Comparison of films with (001) faces by surface energy, work function and density of states near the Fermi level

All values below come from PBE calculations in SIESTA 5.4.2 and give the surface energy, work function and density of states near the Fermi level of 7 films with (001) faces.

```
crystal       crystal structure    film  surface energy (J/m²)  work function (eV)  DOS within 0.2 eV of the Fermi level (states/eV per atom)
Mo(001)                     bcc   6.3 Å                    3.4                3.27                                                        1.2
W3Mo4(001)                 C2/m   5.2 Å                    3.3                3.31                                                        1.2
W2Mo(001)                I4/mmm   9.5 Å                    4.2                3.41                                                        1.0
VAs(001)                   Pnma  12.5 Å                    1.7                4.53                                                        0.8
PdBi2(001)                 C2/m   5.6 Å                    0.5                4.07                                                        0.6
NiCu2Sn(001)               Cmcm   8.6 Å                    1.2                4.48                                                        0.5
ZrN(001)              rock salt   6.9 Å                    1.5                2.02                                                        0.3
```

The highest surface energy belongs to W2Mo(001) (4.2 J/m²), the lowest to PdBi2(001) (0.5 J/m²). A higher density of states near the Fermi level mostly goes with a higher surface energy. Not every pair follows the rule. The density of states near the Fermi level of PdBi2(001) is higher than that of ZrN(001), 0.6 states/eV per atom against 0.3 states/eV per atom, yet its surface energy, 0.5 J/m², is lower than that of ZrN(001), 1.5 J/m². Of the crystals listed, 3 contain molybdenum. Their mean surface energy is 3.6 J/m², that of the others 1.2 J/m².